## Change in volume per atom and substitution energy in tin-doped crystals

We use UPET to calculate, with PET-OMat-S+D3(BJ), the change in volume per atom and substitution energy of 9 tin-doped crystals. The table collects the results.

```
crystal	crystal structure	defect	change in volume (%)	substitution energy (eV)
Sb4Te3Se3	P-1	Sn-doped, cell of 30 atoms	-0.2	-0.411
InB3Sb2P2	R3m	Sn-doped, cell of 32 atoms	0.0	0.246
Al2GaInP4	Pm	Sn-doped, cell of 32 atoms	-0.2	0.364
SiGe	P3m1	Sn-doped, cell of 36 atoms	1.4	0.421
MgIn2S4	I4_1/amd	Sn-doped, cell of 28 atoms	0.4	0.835
ScInSi2O7	C2	Sn-doped, cell of 44 atoms	-0.4	0.930
Al2AsP	R3m	Sn-doped, cell of 28 atoms	1.5	1.276
Al5In2As4P3	R3m	Sn-doped, cell of 42 atoms	1.9	2.338
MgAlInO4	R3m	Sn-doped, cell of 28 atoms	4.5	4.963
```

On the whole, the crystals with the larger change in volume per atom also have the higher substitution energy. Compare Sn-doped InB3Sb2P2 and Sn-doped ScInSi2O7. The change in volume per atom of Sn-doped InB3Sb2P2 is larger, 0.0 % against -0.4 %, but its substitution energy is lower: 0.246 eV against 0.930 eV. Of all entries, Sn-doped MgAlInO4 shows the largest change in volume per atom (4.5 %), while Sn-doped ScInSi2O7 shows the smallest change in volume per atom (-0.4 %). The mean change in volume per atom comes to 1.9 % for the 4 crystals that contain aluminium, against 0.2 % for the rest. We treat the defects as neutral and take the pure elements as the source and sink of exchanged atoms.